## Crystals of space group I4/mmm: density of states near the Fermi level and Fermi velocity

Calculated density of states near the Fermi level and Fermi velocity are given for 11 crystals of space group I4/mmm, using LDA as implemented in Elk 10.4.9. Prior to these calculations, the geometries were relaxed using PBEsol.

| crystal | DOS within 0.2 eV of the Fermi level (states/eV per atom) | mean Fermi velocity (×10⁵ m/s) |
|---|---|---|
| NbGa3 | 0.161 | 3.480 |
| HfH2 | 0.167 | 5.185 |
| ZrH2 | 0.198 | 4.566 |
| SnH2 | 0.230 | 10.345 |
| Al2Ni | 0.265 | 7.991 |
| TiGa3 | 0.365 | 5.454 |
| TiH2 | 0.384 | 2.443 |
| ScCu2 | 0.394 | 4.970 |
| TiAl3 | 0.436 | 4.581 |
| AlRe2 | 0.448 | 4.937 |
| Ga3W | 0.728 | 3.497 |

The tabulated values show no consistent link between density of states near the Fermi level and Fermi velocity. Across the set, Fermi velocity spans 2.443 ×10⁵ m/s (TiH2) to 10.345 ×10⁵ m/s (SnH2).